Point defects in crystals that contain titanium: distance to the site's neighbours, change in volume per atom and density of states near the Fermi level

Calculated values of distance to the site's neighbours, change in volume per atom and density of states near the Fermi level are reported here for 6 point defects in crystals that contain titanium. All calculations used r2SCAN as implemented in the unnamed plane-wave code.

| crystal | crystal structure | defect | mean distance to neighbours (Å) | change in volume (%) | DOS within 0.4 eV of the Fermi level (states/eV per atom) |
|---|---|---|---|---|---|
| ZrHfTi2N4 | C2/m | V-doped, cell of 32 atoms | 2.1816 | −0.4 | 0.402 |
| HfTiIr2Si4 | Pm | 6.25% Zn, +2% biaxial strain in the (001) plane | 2.6565 | 0.4 | 0.448 |
| TiTa2CN2 | Pm | 16.7% B | 2.2265 | 0.6 | 0.380 |
| TiPt3 | P6_3/mmc | 8.33% Au | 2.7940 | 0.9 | 0.555 |
| TiPt8 | I4/mmm | 12.5% Au | 2.8232 | 1.7 | 0.770 |
| Ti2N | I4_1/amd | Se-doped, cell of 30 atoms | 2.3334 | 5.1 | 0.513 |

The data show a tendency for distance to the site's neighbours to increase with density of states near the Fermi level: entries with a higher density of states near the Fermi level mostly have a larger distance to the site's neighbours. Compared with TiTa2CN2 with 16.7% B, V-doped ZrHfTi2N4 has a higher density of states near the Fermi level (0.402 states/eV per atom against 0.380 states/eV per atom) but a smaller distance to the site's neighbours (2.1816 Å against 2.2265 Å), contrary to the tendency.